The table lists the maximum atomic spin moments of 8 crystals that contain copper, calculated with PBEsol in GPAW 26.7.0. A relaxation with PBE precedes these calculations and supplies the structures. The mean atomic mass in the table follows from the formula rather than from the calculations.

\begin{tabular}{lrrr}
\hline
crystal & structure & max. spin moment of an atom (μB) & mean atomic mass (u) \\
\hline
MgCu2O3 & Pmmn & 0.02 & 33.2 \\
NiCu2Se3 & P-6m2 & 0.07 & 70.4 \\
NiCu5 & P-6m2 & 0.09 & 62.7 \\
Ti4CoNiCu2 & P4mm & 0.96 & 54.5 \\
InCoCu & P3m1 & 1.48 & 79.1 \\
Fe2CoCu & P2/m & 2.51 & 58.5 \\
Fe2Ni4CuPt & P2/m & 2.78 & 75.6 \\
MnCu7Bi4 & Amm2 & 3.28 & 111.3 \\
\hline
\end{tabular}

Of all entries, MnCu7Bi4 has the largest maximum atomic spin moment, at 3.28 μB, and MgCu2O3 the smallest maximum atomic spin moment, at 0.02 μB. In most cases, a crystal with a higher mean atomic mass also shows a larger maximum atomic spin moment. Compare NiCu2Se3 with Ti4CoNiCu2: the mean atomic mass is 70.4 u for NiCu2Se3 and 54.5 u for Ti4CoNiCu2, while the maximum atomic spin moment is 0.07 μB and 0.96 μB. So the crystal with the higher mean atomic mass here has the smaller maximum atomic spin moment.